## Calculated density of states near the Fermi level and work function for films with (100) faces

Here are calculated density of states near the Fermi level and work function for 8 films with (100) faces. The calculations were done with HSEsol in the unnamed plane-wave code. All structures come from an earlier relaxation with r2SCAN.

| crystal | crystal structure | film | DOS within 0.2 eV of the Fermi level (states/eV per atom) | work function (eV) |
|---|---|---|---|---|
| Ti2In5(100) | P4/mbm | 5.0 Å | 0.960 | 4.0 |
| Nb8In(100) | I4/mmm | 19.7 Å | 0.827 | 3.9 |
| Nb2Ni(100) | I4/mcm | 12.3 Å | 0.801 | 3.6 |
| Ta2Ni3(100) | P4/nmm | 7.8 Å | 0.589 | 4.2 |
| InSnBi(100) | I4mm | 3.6 Å | 0.471 | 4.1 |
| CrAl(100) | P4/nmm | 11.9 Å | 0.413 | 4.3 |
| BaPt4Si4(100) | I4/m | 16.9 Å | 0.223 | 4.2 |
| Ca2CuO3(100) | Immm | 8.1 Å | 0.200 | 3.4 |

The highest density of states near the Fermi level in the table belongs to Ti2In5(100) (0.960 states/eV per atom), the lowest to Ca2CuO3(100) (0.200 states/eV per atom). I looked for a link between work function and density of states near the Fermi level here and did not find a clear one. The 3 crystals that contain indium have a mean density of states near the Fermi level of 0.753 states/eV per atom. The others average 0.445 states/eV per atom.